Listed here are 9 crystals of the Cu3Au type with their degree of spin polarisation near the Fermi level and lattice parameter a. I obtained every value from r2SCAN+rVV10 calculations run in the unnamed code.

| crystal | degree of spin polarisation (%) | a (Å) |
|---|---|---|
| FeCo3 | 57 | 3.52 |
| Co3W | 33 | 3.55 |
| Co3Pt | 73 | 3.64 |
| Fe3Pd | 74 | 3.72 |
| FeNi3 | 55 | 3.50 |
| FeIr3 | 25 | 3.80 |
| Fe3Pt | 78 | 3.73 |
| TmMg3 | 73 | 4.68 |
| Ni3Pt | 75 | 3.61 |

I find the largest value of lattice parameter a for TmMg3, 4.68 Å, and the smallest for FeNi3, 3.50 Å. For these crystals, degree of spin polarisation near the Fermi level and lattice parameter a appear unrelated.